Take 14 crystals of space group P-1 that contain oxygen. Their band gap and volume per atom were worked out with PBE in VASP, and that is what the table shows.

| crystal | band gap (eV) | volume per atom (Å³) |
|---|---|---|
| Ta4AgBiO12 | 2.6 | 17.233 |
| Cs2Li2SiO4 | 3.8 | 16.647 |
| CaCd3C4O12 | 2.9 | 12.548 |
| MgMoH2O5 | 4.0 | 12.235 |
| Ta2NbMoO8 | 0.0 | 11.916 |
| TaNb2VO8 | 0.0 | 11.711 |
| ZrTi2NbO8 | 0.0 | 11.648 |
| MgZnH4Se2O10 | 3.1 | 11.296 |
| Li8WSnO8 | 2.3 | 11.053 |
| NaLiCu2O4 | 0.4 | 11.028 |
| HfSiSn2O8 | 2.3 | 10.471 |
| Mg2B2O5 | 5.1 | 9.791 |
| Al2SiO5 | 5.4 | 9.482 |
| LiMnO2 | 1.2 | 9.467 |

As far as this table goes, the volume per atom and the band gap have no clear connection. For Al2SiO5 and LiMnO2 the volume per atom barely differs (9.482 Å³, 9.467 Å³), whereas the band gap clearly does (5.4 eV, 1.2 eV).